### Table of density of states near the Fermi level and maximum atomic spin moment for point defects in crystals that contain bismuth

We computed the density of states near the Fermi level and maximum atomic spin moment of 6 point defects in crystals that contain bismuth with PBEsol in VASP. The values are listed below.

| crystal | crystal structure | defect | DOS within 0.4 eV of the Fermi level (states/eV per atom) | max. spin moment of an atom (μB) |
|---|---|---|---|---|
| GaFe6Bi | P-6m2 | Mn-doped, cell of 24 atoms | 0.80 | 2.406 |
| RbFe2Bi2 | I4/mmm | 10% Sb | 0.54 | 2.238 |
| Co2CuBiO4 | C2/m | Mn-doped, cell of 32 atoms | 0.35 | 3.354 |
| LaFe2BiO6 | R3 | 12.5% Ti | 0.38 | 3.554 |
| KRu2BiO6 | Imm2 | 8.33% N | 0.53 | 0.569 |
| Gd2BiO2 | I4/mmm | 10% F | 0.30 | 6.763 |

Looking down the table, one sees that the density of states near the Fermi level mostly runs opposite to the maximum atomic spin moment: crystals with a larger maximum atomic spin moment usually have a lower density of states near the Fermi level. The trend does not hold for Mn-doped GaFe6Bi and KRu2BiO6 with 8.33% N. Although Mn-doped GaFe6Bi has the larger maximum atomic spin moment of the two (2.406 μB against 0.569 μB), its density of states near the Fermi level is higher than that of KRu2BiO6 with 8.33% N (0.80 states/eV per atom against 0.53 states/eV per atom).